A comparison of volume per atom, elastic constant C33, elastic constant C12 and Young's modulus in crystals of two elements

The table below lists the volume per atom, elastic constant C33, elastic constant C12 and Young's modulus of 10 crystals of two elements. All values were calculated with PET-MAD-S 1.6 in UPET 0.3.1.

```
crystal           volume per atom (Å³)  C33 (GPa)  C12 (GPa)  Young's modulus (GPa)
V2N (I4_1/amd)                    10.5        372      189.6                 277.70
ZrS (WC type)                     18.1        328       56.1                 241.52
NbAs (I4_1md)                     17.6        198      134.4                 217.36
Nb2Ru (I4/mmm)                    16.6        255      149.0                 191.11
Nb3S4 (P6_3/m)                    19.6        171       40.2                 130.84
Si5Sn (P3m1)                      22.4        160       45.9                 111.42
Ge11Sn (P3m1)                     24.1        130       36.6                  86.05
SiSn (R-3m)                       27.3        109       39.6                  80.47
TaNb6 (I4/mmm)                    18.2        141       93.4                  34.84
CuSn (NiAs type)                  18.8        120       69.2                  18.50
```

Crystals with a higher elastic constant C12 mostly have a smaller volume per atom, although this is a tendency and not a strict rule. Si5Sn departs from this tendency: its elastic constant C12 is higher than that of Nb3S4 (45.9 GPa against 40.2 GPa), yet its volume per atom is larger (22.4 Å³ against 19.6 Å³).

Taking only the 4 crystals that contain tin, the mean elastic constant C12 comes out as 47.8 GPa, compared with 110.5 GPa for the remaining ones. With 40.2 GPa and 39.6 GPa, Nb3S4 and SiSn are very close in elastic constant C12. Their volume per atom, however, is 19.6 Å³ for Nb3S4 and 27.3 Å³ for SiSn.